Table contents: Young's modulus and minimum optical phonon frequency of 14 crystals of space group Pmm2, from PET-MAD-S 1.6 calculations performed with UPET 0.3.1.

<table>
<tr><th>crystal</th><th>Young's modulus (GPa)</th><th>min. optical phonon at Γ (cm⁻¹)</th></tr>
<tr><td>NbV3C2N2</td><td>502</td><td>228.90</td></tr>
<tr><td>HfNb3N4</td><td>432</td><td>154.58</td></tr>
<tr><td>HfNb2MoN4</td><td>439</td><td>147.05</td></tr>
<tr><td>TaVP2</td><td>287</td><td>137.06</td></tr>
<tr><td>BeCdSeS</td><td>80</td><td>86.31</td></tr>
<tr><td>BaCaAg2Si2</td><td>54</td><td>77.40</td></tr>
<tr><td>BaCaCd2Si2</td><td>64</td><td>60.71</td></tr>
<tr><td>Cd3Cu5</td><td>74</td><td>52.14</td></tr>
<tr><td>GaTlAsP</td><td>80</td><td>51.68</td></tr>
<tr><td>Cu3Ag3Sn2</td><td>75</td><td>46.06</td></tr>
<tr><td>TlCuSeS</td><td>53</td><td>45.33</td></tr>
<tr><td>TaNb3Bi4</td><td>163</td><td>41.77</td></tr>
<tr><td>KCuAgI3</td><td>20</td><td>25.84</td></tr>
<tr><td>Hg4PTe2Br</td><td>25</td><td>13.36</td></tr>
</table>

A higher minimum optical phonon frequency is mostly accompanied by a higher Young's modulus. Compared with TaNb3Bi4, BaCaAg2Si2 has a higher minimum optical phonon frequency (77.40 cm⁻¹ against 41.77 cm⁻¹), while its Young's modulus is lower (54 GPa against 163 GPa). The 3 crystals that contain nitrogen have a mean minimum optical phonon frequency of 176.84 cm⁻¹, against 57.97 cm⁻¹ for the remainder. These calculations do not establish whether all of these crystals can be synthesised. Some are known only as computed structures.